## Films with (11-20) faces and their surface energy and work function

The surface energy and work function of 15 films with (11-20) faces were computed with PBEsol in VASP. The table collects the results.

| crystal | crystal structure | film | surface energy (J/m²) | work function (eV) |
|---|---|---|---|---|
| NbCu(11-20) | NiAs type | 8.0 Å | 1.04 | 4.7 |
| NiRu(11-20) | R-3m | 9.1 Å | 2.96 | 4.6 |
| MoP(11-20) | P6_3/mmc | 6.4 Å | 2.40 | 4.6 |
| IrRu(11-20) | R-3m | 6.7 Å | 3.39 | 4.6 |
| Ta2BP(11-20) | R-3m | 6.7 Å | 2.71 | 4.6 |
| GeBiTe2(11-20) | R-3m | 6.2 Å | 0.45 | 4.5 |
| TiTaSi2(11-20) | R-3m | 3.6 Å | 2.00 | 4.4 |
| MnFeTe2(11-20) | P-3m1 | 6.1 Å | 0.87 | 4.4 |
| Bi4Te2Se(11-20) | R-3m | 6.6 Å | 0.48 | 4.3 |
| InAu2Bi(11-20) | P-6m2 | 8.8 Å | 0.70 | 4.3 |
| YAl2Ge2(11-20) | P-3m1 | 6.4 Å | 1.06 | 4.0 |
| TiAl(11-20) | WC type | 4.3 Å | 1.71 | 3.8 |
| NbVC2(11-20) | P-6m2 | 4.4 Å | 2.71 | 3.8 |
| ZrHfCN(11-20) | P3m1 | 9.6 Å | 3.08 | 3.5 |
| Ce2AsN(11-20) | R-3m | 3.8 Å | 1.06 | 2.5 |

At 4.7 eV, the work function of NbCu(11-20) is the largest in the set. The work function of Ce2AsN(11-20) is the smallest, at 2.5 eV. The work function shows no clear trend with the surface energy. With almost equal surface energies (1.04 J/m² and 1.06 J/m²), NbCu(11-20) and Ce2AsN(11-20) still differ in work function: 4.7 eV against 2.5 eV.